Formation energy, elastic constant C12, elastic constant C13 and elastic constant C11 of crystals of space group P4/mmm that contain bromine

We collect here the formation energy, elastic constant C12, elastic constant C13 and elastic constant C11 of 8 crystals of space group P4/mmm that contain bromine. SevenNet-0 calculations in SevenNet 0.13.0 provide every value.

| crystal | formation energy (eV/atom) | C12 (GPa) | C13 (GPa) | C11 (GPa) |
|---|---|---|---|---|
| KBaI2Br | -1.7947 | 16.5 | 13 | 47.72 |
| K2IBr | -1.6768 | 5.5 | 6 | 32.90 |
| Cs6IBrO2 | -1.2993 | 10.0 | 10 | 27.45 |
| K4HBr3 | -1.4089 | 12.1 | 4 | 24.72 |
| Cs2HgPbBr6 | -1.2648 | 10.7 | 13 | 39.35 |
| Tl2BrF | -1.2175 | 21.5 | 10 | 28.59 |
| Rb2IBr | -1.7013 | 5.4 | 6 | 27.25 |
| KGeI2Br | -0.9898 | 5.9 | 8 | 42.12 |

At the top of the range in formation energy stands KGeI2Br with -0.9898 eV/atom. At the bottom stands KBaI2Br with -1.7947 eV/atom. Knowing the formation energy of a crystal here tells little about its elastic constant C12.